# Crystals of two elements: density and volume per atom

The table lists density and volume per atom for 18 crystals of two elements, calculated with CHGNet 0.3.0 in the chgnet package. The mean atomic mass depends only on the formula of a crystal and is therefore not part of the calculated results.

| crystal | mean atomic mass (u) | density (g/cm³) | volume per atom (Å³) |
|---|---|---|---|
| WAs2 (C2/m) | 111.23 | 10.6 | 17.5 |
| YAu (CsCl type) | 142.94 | 10.1 | 23.6 |
| PdGe (Pnma) | 89.53 | 8.9 | 16.7 |
| Fe3Ge (Cu3Au type) | 60.04 | 8.5 | 11.7 |
| Co3Ge2 (P-6m2) | 64.41 | 8.3 | 12.9 |
| Zr5Te4 (I4/m) | 107.39 | 6.9 | 25.8 |
| YFe2 (cubic Laves) | 66.87 | 6.9 | 16.1 |
| GeTe (Pnma) | 100.11 | 6.1 | 27.3 |
| CeSi (Pnma) | 84.10 | 6.1 | 22.9 |
| Co3O4 (Fd-3m) | 34.40 | 5.9 | 9.7 |
| InSb (zinc blende) | 118.29 | 5.4 | 36.7 |
| VN (zinc blende) | 32.47 | 4.8 | 11.1 |
| SnS (wurtzite) | 75.38 | 4.1 | 30.5 |
| Al3Cu (C2/m) | 36.12 | 4.0 | 15.2 |
| CrF2 (P2_1/c) | 30.00 | 3.6 | 13.7 |
| CsCl (rock salt) | 84.18 | 3.1 | 45.1 |
| ScAl2 (cubic Laves) | 32.97 | 3.0 | 18.1 |
| LiCl (rock salt) | 21.20 | 2.1 | 17.0 |

The largest volume per atom in the table belongs to CsCl (45.1 Å³), the smallest to Co3O4 (9.7 Å³). Crystals with a larger volume per atom tend to have a higher mean atomic mass as well, though not in every case. The tendency does not hold for SnS and WAs2. Although the volume per atom of SnS is larger (30.5 Å³ compared with 17.5 Å³), its mean atomic mass of 75.38 u is lower than the 111.23 u of WAs2. With volumes per atom of 16.7 Å³ and 17.0 Å³, PdGe and LiCl are almost alike in this respect, but the mean atomic mass is 89.53 u for PdGe and 21.20 u for LiCl.